**Elastic constant C11 and mean nearest-neighbour distance across crystals that contain aluminium**

Here are 13 crystals that contain aluminium. Their elastic constant C11 and mean nearest-neighbour distance were calculated with rigid-ion Morse in LAMMPS 22 Jul 2025.

| crystal | C11 (GPa) | mean nearest-neighbour distance (Å) |
|---|---|---|
| Sr3Al2O6 (I4/mmm) | 157.95 | 2.033 |
| BaTiAl2O6 (P4/mmm) | 176.06 | 2.016 |
| SrAl2SnO6 (P4/mmm) | 238.94 | 2.005 |
| SrTiAl2O6 (P4/mmm) | 207.11 | 2.003 |
| BaZrAl2O6 (P4/mmm) | 229.98 | 2.003 |
| Mg2Sc3AlO8 (R-3m) | 272.82 | 2.001 |
| SrZrAl2O6 (P4/mmm) | 263.47 | 1.990 |
| LiAlSn2O6 (R3) | 315.07 | 1.967 |
| Mg2ScAl3O8 (R-3m) | 307.32 | 1.942 |
| MgAl2O4 (spinel) | 268.09 | 1.917 |
| ZnAl2O4 (spinel) | 292.97 | 1.914 |
| AlCuO2 (R-3m) | 288.94 | 1.859 |
| Al2Si2O7 (Fd-3m) | 582.78 | 1.817 |

At 582.78 GPa, the elastic constant C11 of Al2Si2O7 is the highest here. The elastic constant C11 of Sr3Al2O6, 157.95 GPa, is the lowest. Crystals with a higher elastic constant C11 mostly have a smaller mean nearest-neighbour distance. LiAlSn2O6 breaks the pattern relative to AlCuO2, with a higher elastic constant C11 (315.07 GPa vs 288.94 GPa) but a larger mean nearest-neighbour distance (1.967 Å vs 1.859 Å).